**Mean nearest-neighbour distance and shear modulus of crystals with the Heusler structure**

I ran 8 crystals with the Heusler structure through GPAW at the PBEsol level. The table gives their mean nearest-neighbour distance and shear modulus.

| crystal | mean nearest-neighbour distance (Å) | shear modulus (GPa) |
|---|---|---|
| CsNa2Bi | 3.52 | 9.13 |
| KAg2Sb | 3.08 | 11.38 |
| LuYCu2 | 2.93 | 41.00 |
| LiIn2Pt | 2.82 | 35.52 |
| AlRu2Mo | 2.62 | 95.86 |
| TiCo2Sn | 2.60 | 85.09 |
| Al2CuIr | 2.59 | 50.87 |
| Al2CoRu | 2.52 | 118.53 |

There is a rough inverse trend. A larger mean nearest-neighbour distance mostly comes with a lower shear modulus. AlRu2Mo and Al2CuIr go against this. AlRu2Mo has the larger mean nearest-neighbour distance of the two (2.62 Å against 2.59 Å), but its shear modulus is higher: 95.86 GPa against 50.87 GPa. The mean nearest-neighbour distance is almost equal for AlRu2Mo (2.62 Å) and Al2CuIr (2.59 Å). The shear modulus is not. It is 95.86 GPa for AlRu2Mo and 50.87 GPa for Al2CuIr.